### Table of surface energy and band gap for films with (11-20) faces

Calculated values of surface energy and band gap for 10 films with (11-20) faces follow. All runs used LDA in CP2K.

```json
[
  {"crystal": "HgGeSb2(11-20)", "crystal structure": "R3m", "film": "9.0 Å", "surface energy (J/m²)": 0.40, "band gap (eV)": 0.0},
  {"crystal": "TiNiSi4(11-20)", "crystal structure": "R-3m", "film": "9.1 Å", "surface energy (J/m²)": 1.77, "band gap (eV)": 0.0},
  {"crystal": "CoNiSi4(11-20)", "crystal structure": "R-3m", "film": "5.7 Å", "surface energy (J/m²)": 1.98, "band gap (eV)": 0.0},
  {"crystal": "VN(11-20)", "crystal structure": "WC type", "film": "6.8 Å", "surface energy (J/m²)": 4.01, "band gap (eV)": 0.0},
  {"crystal": "MgSnN2(11-20)", "crystal structure": "R3m", "film": "6.8 Å", "surface energy (J/m²)": 1.61, "band gap (eV)": 0.4},
  {"crystal": "GeSnTeSe(11-20)", "crystal structure": "R3m", "film": "4.2 Å", "surface energy (J/m²)": 0.34, "band gap (eV)": 0.8},
  {"crystal": "GeSnTeS(11-20)", "crystal structure": "R3m", "film": "4.2 Å", "surface energy (J/m²)": 0.32, "band gap (eV)": 0.9},
  {"crystal": "CdHgSeS(11-20)", "crystal structure": "R3m", "film": "6.3 Å", "surface energy (J/m²)": 0.42, "band gap (eV)": 1.1},
  {"crystal": "Ga2AsP(11-20)", "crystal structure": "P3m1", "film": "7.8 Å", "surface energy (J/m²)": 0.77, "band gap (eV)": 1.5},
  {"crystal": "ZnHgSe2(11-20)", "crystal structure": "R3m", "film": "4.1 Å", "surface energy (J/m²)": 0.31, "band gap (eV)": 1.7}
]
```

The surface energy is highest for VN(11-20) (4.01 J/m²) and lowest for ZnHgSe2(11-20) (0.31 J/m²). As a rule, a higher surface energy goes with a smaller band gap in this table. One exception: Ga2AsP(11-20) has a higher surface energy than GeSnTeSe(11-20) (0.77 J/m² against 0.34 J/m²), while its band gap is larger (1.5 eV against 0.8 eV). Averaged over the 3 crystals that contain germanium, the surface energy is 0.35 J/m². The remaining crystals average 1.55 J/m².